A table of density of states near the Fermi level and work function for films that contain niobium

The following table collects density of states near the Fermi level and work function for 12 films that contain niobium. These are calculated values, obtained with PBEsol using GPAW.

| crystal | crystal structure | film | DOS within 0.2 eV of the Fermi level (states/eV per atom) | work function (eV) |
|---|---|---|---|---|
| NbCo6Ge6(10-11) | P6/mmm | 7.5 Å | 0.8 | 4.905 |
| NbWSi2Ge2(010) | Cm | 9.8 Å | 0.5 | 4.601 |
| NbNi3(100) | I4/mmm | 5.4 Å | 1.2 | 4.558 |
| Nb2CoCuSn2(11-20) | P3m1 | 6.5 Å | 0.8 | 4.514 |
| Ta2NbP3(10-10) | P-62m | 4.9 Å | 0.9 | 4.437 |
| NbPdSi(001) | Pnma | 11.1 Å | 0.7 | 4.317 |
| NbW2(10-10) | CdI2 type | 11.7 Å | 0.6 | 4.280 |
| HfNbC2(10-10) | R-3m | 4.6 Å | 0.6 | 4.216 |
| NbVO4(100) | Imm2 | 7.9 Å | 0.3 | 4.206 |
| ZrNbP(001) | Pnma | 12.4 Å | 0.5 | 4.023 |
| NbC(110) | zinc blende | 6.8 Å | 0.3 | 3.981 |
| TiNbC2(10-10) | R-3m | 3.6 Å | 0.4 | 3.646 |

If we compare the density of states near the Fermi level with the work function, we see a general tendency for a higher density of states near the Fermi level to come with a larger work function. NbPdSi(001) and NbWSi2Ge2(010) are one example that goes against this tendency. NbPdSi(001) has the higher density of states near the Fermi level (0.7 states/eV per atom against 0.5 states/eV per atom), but its work function is smaller: 4.317 eV against 4.601 eV. Likewise, NbNi3(100) has a higher density of states near the Fermi level than NbCo6Ge6(10-11) (1.2 states/eV per atom and 0.8 states/eV per atom), and still its work function is smaller, at 4.558 eV for NbNi3(100) and 4.905 eV for NbCo6Ge6(10-11). If we take the 3 crystals that contain carbon, their mean work function is 3.948 eV. For the remaining crystals it is 4.427 eV.